**Calculated minimum direct gaps of crystals that contain germanium**

The minimum direct gaps of 11 crystals that contain germanium are given below. These values come from calculations with r2SCAN in GPAW. The geometries used here come from an earlier relaxation with LDA. The mean atomic mass is not a calculated result. It follows directly from the chemical formula.

| crystal | structure | minimum direct gap (eV) | mean atomic mass (u) |
|---|---|---|---|
| Li8GeO6 | P6_3cm | 4.5 | 14.9 |
| Si2GeN4 | P2_1/m | 4.6 | 26.4 |
| MgGeO3 | R-3 | 5.1 | 29.0 |
| GeO2 | P3_221 | 4.3 | 34.9 |
| GeO2 | rutile | 2.7 | 34.9 |
| Al4Ge | R-3m | 0.7 | 36.1 |
| Si3Ge | P3m1 | 1.1 | 39.2 |
| HfGeO4 | I-4m2 | 4.2 | 52.5 |
| Ga4Ge | R-3m | 0.6 | 70.3 |
| RuGe | P2_13 | 0.3 | 86.8 |
| GeSnTe2 | Cm | 0.3 | 111.6 |

We now average the minimum direct gap over two groups. For the 5 crystals that contain oxygen, the mean is 4.2 eV. For all others it is 1.3 eV. A tendency appears when we sort by the minimum direct gap. As the minimum direct gap becomes larger, the mean atomic mass mostly becomes lower. An exception to the trend: MgGeO3 has a larger minimum direct gap than Li8GeO6 (5.1 eV against 4.5 eV), but a higher mean atomic mass (29.0 u against 14.9 u). Next, compare HfGeO4 with Al4Ge. This comparison also goes against the tendency. The minimum direct gap is 4.2 eV for HfGeO4 and 0.7 eV for Al4Ge, so the minimum direct gap of HfGeO4 is larger. The mean atomic mass is 52.5 u for HfGeO4 and 36.1 u for Al4Ge. Thus the mean atomic mass of HfGeO4 is higher than that of Al4Ge.